The following values of the band gap and effective hole mass refer to 15 crystals of space group C2/m and were obtained from LDA calculations performed with CP2K 2026.2. Relaxation of the crystal structures had been carried out beforehand with PBEsol. Unlike the other columns, the mean atomic mass is obtained from the formula alone and not from the calculations.

| crystal | mean atomic mass (u) | band gap (eV) | hole mass (mₑ) |
|---|---|---|---|
| NaSc2AgO4 | 35.60 | 2.27 | 1.86 |
| La2YCu3O6 | 54.45 | 2.49 | 1.71 |
| Sc2AlGaInN5 | 37.15 | 0.86 | 0.68 |
| Sc2Al2InN5 | 32.87 | 1.67 | 0.59 |
| PbGeO3 | 65.57 | 1.05 | 0.57 |
| Y2Sc2InN5 | 45.26 | 0.65 | 0.56 |
| Sc4GaInN6 | 37.37 | 0.93 | 0.53 |
| Y5InN6 | 53.62 | 0.50 | 0.50 |
| YSc4InN6 | 38.97 | 0.69 | 0.47 |
| Sc3Al2N5 | 25.89 | 0.44 | 0.42 |
| YSc2Al2N5 | 30.28 | 0.52 | 0.42 |
| Sc2GaN3 | 33.61 | 0.61 | 0.42 |
| K3La2YTe6 | 104.13 | 1.26 | 0.37 |
| Sc3Al2InN6 | 32.31 | 0.72 | 0.29 |
| Mn2SeS | 55.23 | 0.42 | 0.21 |

A tendency can be seen for the band gap to be larger in those crystals whose effective hole mass is larger. Y2Sc2InN5 and K3La2YTe6 illustrate that the relation is not strict: Y2Sc2InN5 has the larger effective hole mass of the two (0.56 mₑ against 0.37 mₑ), yet the smaller band gap (0.65 eV against 1.26 eV). Of all entries, the effective hole mass is largest for NaSc2AgO4 and smallest for Mn2SeS, the values being 1.86 mₑ and 0.21 mₑ respectively.

Band gaps from LDA usually underestimate the measured values.